## Crystals of space group I-42m and their mean nearest-neighbour distance, minimum direct gap, formation energy and effective hole mass

We calculated mean nearest-neighbour distance, minimum direct gap, formation energy and effective hole mass for 12 crystals of space group I-42m with PBE, using VASP, and put the results in the table below.

```
crystal     mean nearest-neighbour distance (Å)  minimum direct gap (eV)  formation energy (eV/atom)  hole mass (mₑ)
TiCdCu2Te4                                 2.65                     0.42                      -0.304             0.5
Hf3TiO8                                    1.98                     3.48                      -3.398             1.7
Zr3HfSe8                                   2.66                     0.73                      -1.078             0.3
NaScZr2O6                                  2.16                     3.13                      -3.044             1.3
SrCaZr2O6                                  2.19                     3.78                      -3.287             1.1
KLi2PS4                                    2.32                     2.47                      -0.982             2.4
TiTl2CdTe4                                 2.88                     1.06                      -0.441             0.6
YScAl2O6                                   1.95                     3.01                      -3.186             1.1
Li3PS4                                     2.21                     2.80                      -0.940             1.4
Zr2InAgO6                                  2.17                     1.12                      -2.273             2.3
CaHf2PbO6                                  2.18                     3.40                      -2.970             1.4
NaScSn2O6                                  2.13                     1.56                      -1.941             1.1
```

In most cases, a crystal with a larger mean nearest-neighbour distance also has a higher formation energy. One exception is SrCaZr2O6 against NaScSn2O6: SrCaZr2O6 has the larger mean nearest-neighbour distance (2.19 Å versus 2.13 Å), but its formation energy is lower, -3.287 eV/atom versus -1.941 eV/atom.

The calculations say nothing about whether each of these crystals can be made, and some of them exist only on paper.